The following table contains calculated values of lattice parameter a, Young's modulus and formation energy for 13 crystals of space group P-43m. The calculations were carried out in UPET with PET-OMat-S+D3(BJ). The mean atomic mass in the table is not a result of the calculations. It follows directly from the formula.

```
crystal   a (Å)  Young's modulus (GPa)  formation energy (eV/atom)  mean atomic mass (u)
GaIn3Sb4   6.44                   49.0                     -0.0356                 112.7
Cd4Te3Se   6.43                   32.8                     -0.3943                 113.9
Mg4Te3Se   6.29                   30.1                     -0.9003                  69.9
Hg4TeSe3   6.28                   36.9                     -0.1309                 145.9
Ga3InSb4   6.23                   63.4                     -0.0607                 101.4
Mg3PbSe4   6.14                    7.4                     -0.9444                  74.5
In4SbP3    6.06                   69.3                     -0.1094                  84.2
Al4Sb3As   6.03                   77.4                     -0.1258                  68.5
Zn4Te3Se   5.98                   55.8                     -0.4406                  90.4
Mg3HgSe4   5.98                   37.1                     -0.9487                  73.7
Al4SbAs3   5.79                   89.5                     -0.2970                  56.8
Al4AsP3    5.50                  114.7                     -0.5323                  34.5
Si3SnC4    4.52                  358.0                      0.0342                  31.4
```

When the crystals are compared in pairs, the one with the larger lattice parameter a usually has the lower Young's modulus. An exception to this tendency is formed by GaIn3Sb4 and Mg3PbSe4. The lattice parameter a of GaIn3Sb4 is larger (6.44 Å against 6.14 Å), yet its Young's modulus (49.0 GPa) is higher than that of Mg3PbSe4 (7.4 GPa). Of all crystals in the table, Si3SnC4 has the highest Young's modulus, 358.0 GPa, while Mg3PbSe4 has the lowest Young's modulus, 7.4 GPa.